### Computed maximum shift of a host atom, density of states near the Fermi level and defect formation energy for point defects in crystals that contain titanium

I computed the maximum shift of a host atom, density of states near the Fermi level and defect formation energy for 14 point defects in crystals that contain titanium with LDA, using VASP 6.6.1, and collect the results in the following table.

```
crystal     crystal structure                                                defect  max. shift of a host atom (Å)  DOS within 0.4 eV of the Fermi level (states/eV per atom)  defect formation energy (eV)
Hf2TiAlC4                Pmmm                          Hf vacancy, cell of 31 atoms                           0.07                                                       0.35                           9.3
Ti3CN2                 P2_1/m    Ti vacancy (next to 2 C and 4 N), cell of 23 atoms                           0.08                                                       0.25                           5.8
TiMoN2                  P-3m1                          Ti vacancy, cell of 35 atoms                           0.13                                                       0.45                           4.9
HfTiSi2                Pmc2_1            Ti vacancy (site 1 of 2), cell of 31 atoms                           0.10                                                       0.42                           3.5
TiNiSi2                P4/mmm                   Si-on-Ti antisite, cell of 32 atoms                           0.23                                                       0.49                           3.5
TiTaCo6                P4/mmm  Co vacancy (next to 8 Co and 4 Ti), cell of 31 atoms                           0.06                                                       1.23                           2.5
TiTaAl6                  Cmmm            Al vacancy (site 3 of 3), cell of 31 atoms                           0.05                                                       0.43                           2.4
Hf3TiC4                  R-3m            C vacancy (next to 6 Hf), cell of 31 atoms                           0.07                                                       0.19                           1.5
Ti3NbC4                  R-3m   C vacancy (next to 3 Nb and 3 Ti), cell of 31 atoms                           0.07                                                       0.26                           0.8
HfTiC2                   R-3m                   Ti-on-Hf antisite, cell of 28 atoms                           0.05                                                       0.16                           0.3
TiNb2Al9                 C2/m                   Ti-on-Nb antisite, cell of 24 atoms                           0.02                                                       0.32                           0.0
HfTiW2Si4                Pmm2                   Ti-on-Hf antisite, cell of 32 atoms                           0.06                                                       0.51                          -0.2
ZrHf2TiSi8                 Pm     Zr-on-Hf antisite (site 2 of 2), cell of 24 atoms                           0.01                                                       0.25                          -0.2
Ti2CN                    R-3m                     N-on-C antisite, cell of 32 atoms                           0.02                                                       0.33                          -2.6
```

Among these crystals, the maximum shift of a host atom of the Si-on-Ti antisite in TiNiSi2 is largest, at 0.23 Å, while that of the Zr-on-Hf antisite in ZrHf2TiSi8 is smallest, at 0.01 Å. Crystals with a higher defect formation energy mostly have a larger maximum shift of a host atom as well. I note an exception in the Hf vacancy in Hf2TiAlC4 and the Si-on-Ti antisite in TiNiSi2: the Hf vacancy in Hf2TiAlC4 has the higher defect formation energy (9.3 eV, against 3.5 eV for the Si-on-Ti antisite in TiNiSi2), while its maximum shift of a host atom of 0.07 Å is smaller than the 0.23 Å of the Si-on-Ti antisite in TiNiSi2. All defects here are neutral. Their energies refer to atoms exchanged with the pure elements.